# Computed mean nearest-neighbour distance and effective hole mass in crystals of three elements

The table below lists the mean nearest-neighbour distance and effective hole mass of 10 crystals of three elements, which I calculated with PBEsol in VASP 6.6.1.

| crystal | structure | mean nearest-neighbour distance (Å) | hole mass (mₑ) |
|---|---|---|---|
| SiSn3O8 | P3m1 | 1.7837 | 2.98 |
| K2PtCl6 | P4/mnc | 2.5326 | 2.62 |
| Ge3SnF8 | C2 | 1.9361 | 1.92 |
| V2MoO8 | Cmm2 | 1.7313 | 1.88 |
| La2Pt2O7 | Fd-3m | 2.1057 | 1.55 |
| TaRuAs | half-Heusler | 2.5591 | 0.62 |
| K2PtI6 | P4/mnc | 2.8874 | 0.60 |
| K5Ba2Sb3 | I4/mmm | 3.5850 | 0.54 |
| Lu2InN3 | P-3m1 | 2.3379 | 0.40 |
| Cd3Se2S | Cm | 2.5725 | 0.23 |

There was a general tendency for a larger effective hole mass to go with a smaller mean nearest-neighbour distance. This did not hold for K2PtCl6 compared with V2MoO8. With a larger effective hole mass of 2.62 mₑ against 1.88 mₑ, K2PtCl6 still had a larger mean nearest-neighbour distance, 2.5326 Å against 1.7313 Å. I found a further exception in TaRuAs compared with Lu2InN3. The effective hole mass of TaRuAs was larger (0.62 mₑ vs. 0.40 mₑ), but the mean nearest-neighbour distance of TaRuAs was larger (2.5591 Å vs. 2.3379 Å). Of all the crystals in the table, K5Ba2Sb3 came out with the largest mean nearest-neighbour distance, 3.5850 Å, while V2MoO8 came out with the smallest mean nearest-neighbour distance, 1.7313 Å.